Lattice parameter a and net spin moment per atom for a set of crystals of space group Pm-3m that contain boron

Values: lattice parameter a and net spin moment per atom of 10 crystals of space group Pm-3m that contain boron, obtained from PBEsol calculations run in VASP 6.6.1.

```
crystal,a (Å),net moment per atom (μB)
CeB6,4.090,0.08
PrB6,4.100,0.32
NdB6,4.106,0.50
NdRh3B,4.183,0.50
AlFe3B,3.776,0.81
GdB6,4.089,0.97
GdRh3B,4.163,1.40
GdPd3B,4.276,1.42
GdAg3B,4.445,1.43
GdNi3B,3.988,1.45
```

Here lattice parameter a and net spin moment per atom vary without a clear connection. PrB6 and GdB6 almost match in lattice parameter a (4.100 Å against 4.089 Å). Their net spin moments per atom, 0.32 μB and 0.97 μB, do not. The largest lattice parameter a belongs to GdAg3B (4.445 Å), the smallest to AlFe3B (3.776 Å).